## Young's modulus, maximum zone-centre phonon frequency without LO shift, Poisson's ratio and transverse speed of sound of crystals that contain tungsten

This table reports calculated Young's modulus, maximum zone-centre phonon frequency without LO shift, Poisson's ratio and transverse speed of sound for 21 crystals that contain tungsten. The calculations used MACE-MPA-0 in MACE.

```json
[
  {"crystal": "TiWSi4", "structure": "Cmmm", "Young's modulus (GPa)": 356, "max. phonon at Γ, no LO shift (cm⁻¹)": 397.67, "Poisson's ratio": 0.22, "transverse speed of sound (km/s)": 4.535},
  {"crystal": "NbWSi4", "structure": "P4/mmm", "Young's modulus (GPa)": 390, "max. phonon at Γ, no LO shift (cm⁻¹)": 390.30, "Poisson's ratio": 0.24, "transverse speed of sound (km/s)": 4.534},
  {"crystal": "WSi2", "structure": "I4/mmm", "Young's modulus (GPa)": 498, "max. phonon at Γ, no LO shift (cm⁻¹)": 407.29, "Poisson's ratio": 0.23, "transverse speed of sound (km/s)": 4.531},
  {"crystal": "WO3", "structure": "ReO3 type", "Young's modulus (GPa)": 286, "max. phonon at Γ, no LO shift (cm⁻¹)": 575.72, "Poisson's ratio": 0.27, "transverse speed of sound (km/s)": 4.105},
  {"crystal": "W4MoC5", "structure": "Cm", "Young's modulus (GPa)": 598, "max. phonon at Γ, no LO shift (cm⁻¹)": 616.89, "Poisson's ratio": 0.29, "transverse speed of sound (km/s)": 4.012},
  {"crystal": "TaNb2WC4", "structure": "P4/mmm", "Young's modulus (GPa)": 457, "max. phonon at Γ, no LO shift (cm⁻¹)": 516.44, "Poisson's ratio": 0.29, "transverse speed of sound (km/s)": 3.975},
  {"crystal": "WP", "structure": "WC type", "Young's modulus (GPa)": 346, "max. phonon at Γ, no LO shift (cm⁻¹)": 313.88, "Poisson's ratio": 0.32, "transverse speed of sound (km/s)": 3.258},
  {"crystal": "TiWO4", "structure": "P2_1/c", "Young's modulus (GPa)": 189, "max. phonon at Γ, no LO shift (cm⁻¹)": 629.57, "Poisson's ratio": 0.32, "transverse speed of sound (km/s)": 3.180},
  {"crystal": "WMo", "structure": "Cmmm", "Young's modulus (GPa)": 352, "max. phonon at Γ, no LO shift (cm⁻¹)": 229.20, "Poisson's ratio": 0.33, "transverse speed of sound (km/s)": 3.007},
  {"crystal": "HfWO4", "structure": "P4/mmm", "Young's modulus (GPa)": 262, "max. phonon at Γ, no LO shift (cm⁻¹)": 600.36, "Poisson's ratio": 0.34, "transverse speed of sound (km/s)": 2.990},
  {"crystal": "TaWMo2", "structure": "P2/m", "Young's modulus (GPa)": 309, "max. phonon at Γ, no LO shift (cm⁻¹)": 224.91, "Poisson's ratio": 0.34, "transverse speed of sound (km/s)": 2.861},
  {"crystal": "Ta5WN3", "structure": "Cm", "Young's modulus (GPa)": 294, "max. phonon at Γ, no LO shift (cm⁻¹)": 543.11, "Poisson's ratio": 0.34, "transverse speed of sound (km/s)": 2.656},
  {"crystal": "CoNiW2", "structure": "Pmmm", "Young's modulus (GPa)": 281, "max. phonon at Γ, no LO shift (cm⁻¹)": 216.21, "Poisson's ratio": 0.34, "transverse speed of sound (km/s)": 2.624},
  {"crystal": "Ta3W5", "structure": "Pmmm", "Young's modulus (GPa)": 307, "max. phonon at Γ, no LO shift (cm⁻¹)": 193.41, "Poisson's ratio": 0.34, "transverse speed of sound (km/s)": 2.515},
  {"crystal": "NiW", "structure": "P4/mmm", "Young's modulus (GPa)": 248, "max. phonon at Γ, no LO shift (cm⁻¹)": 201.98, "Poisson's ratio": 0.36, "transverse speed of sound (km/s)": 2.463},
  {"crystal": "TiAl2W", "structure": "Cmmm", "Young's modulus (GPa)": 127, "max. phonon at Γ, no LO shift (cm⁻¹)": 291.57, "Poisson's ratio": 0.39, "transverse speed of sound (km/s)": 2.458},
  {"crystal": "TiIr2W", "structure": "P4/mmm", "Young's modulus (GPa)": 262, "max. phonon at Γ, no LO shift (cm⁻¹)": 214.53, "Poisson's ratio": 0.33, "transverse speed of sound (km/s)": 2.397},
  {"crystal": "TaW", "structure": "Cmmm", "Young's modulus (GPa)": 258, "max. phonon at Γ, no LO shift (cm⁻¹)": 179.54, "Poisson's ratio": 0.36, "transverse speed of sound (km/s)": 2.310},
  {"crystal": "ZrWN2", "structure": "P-6", "Young's modulus (GPa)": 157, "max. phonon at Γ, no LO shift (cm⁻¹)": 469.70, "Poisson's ratio": 0.40, "transverse speed of sound (km/s)": 2.275},
  {"crystal": "WSi3O8", "structure": "C2", "Young's modulus (GPa)": 32, "max. phonon at Γ, no LO shift (cm⁻¹)": 1113.53, "Poisson's ratio": 0.13, "transverse speed of sound (km/s)": 2.111},
  {"crystal": "CrW2As2C", "structure": "Amm2", "Young's modulus (GPa)": 130, "max. phonon at Γ, no LO shift (cm⁻¹)": 398.25, "Poisson's ratio": 0.33, "transverse speed of sound (km/s)": 2.059}
]
```

The Young's modulus of W4MoC5, 598 GPa, is the highest Young's modulus in the set. At the other end lies WSi3O8, with 32 GPa. A higher transverse speed of sound generally goes with a higher Young's modulus in this set. The tendency does not hold for TiWO4 relative to Ta3W5: with 3.180 km/s against 2.515 km/s, TiWO4 has the higher transverse speed of sound, but its Young's modulus of 189 GPa is lower than that of Ta3W5, 307 GPa. Separating the 3 crystals that contain molybdenum from the others gives mean Young's modulus values of 420 GPa and 271 GPa, respectively.